## A look at surface energy and mean nearest-neighbour distance in films with (10-10) faces

Here are 18 films with (10-10) faces, with their surface energy and mean nearest-neighbour distance as calculated with MACE-MPA-0 using MACE.

\begin{tabular}{lrrrr}
\hline
crystal & crystal structure & film & surface energy (J/m²) & mean nearest-neighbour distance (Å) \\
\hline
Ba2Sr7(10-10) & P-3m1 & 11.6 Å & 0.30 & 4.13 \\
InSb(10-10) & wurtzite & 4.0 Å & 0.33 & 2.86 \\
AuSn(10-10) & NiAs type & 11.5 Å & 0.49 & 2.84 \\
IrRu(10-10) & P-3m1 & 7.0 Å & 2.77 & 2.63 \\
CoRh(10-10) & NiAs type & 4.6 Å & 1.90 & 2.50 \\
Al3Cu2(10-10) & P-3m1 & 3.6 Å & 1.35 & 2.49 \\
AlCu(10-10) & R-3m & 4.8 Å & 0.99 & 2.47 \\
NiCu(10-10) & R-3m & 4.3 Å & 1.87 & 2.41 \\
NbN(10-10) & NiAs type & 10.2 Å & 1.73 & 2.18 \\
V2AlC(10-10) & P6\_3/mmc & 10.1 Å & 3.00 & 2.15 \\
Sc2InN3(10-10) & P-3m1 & 11.2 Å & 2.28 & 2.14 \\
Ti2O(10-10) & CdI2 type & 10.3 Å & 2.07 & 2.10 \\
RhB(10-10) & NiAs type & 8.7 Å & 2.63 & 2.10 \\
TaN(10-10) & P-62m & 16.3 Å & 1.73 & 2.06 \\
HfTi2N3(10-10) & P-3m1 & 7.9 Å & 2.53 & 2.04 \\
LiGaPb2O6(10-10) & P-31m & 18.7 Å & 0.97 & 2.02 \\
BaP2C(10-10) & R-3m & 6.0 Å & 0.06 & 1.95 \\
GaN(10-10) & wurtzite & 5.6 Å & 1.38 & 1.86 \\
\hline
\end{tabular}

Set side by side, the surface energies and mean nearest-neighbour distances in the table do not follow each other in any obvious way.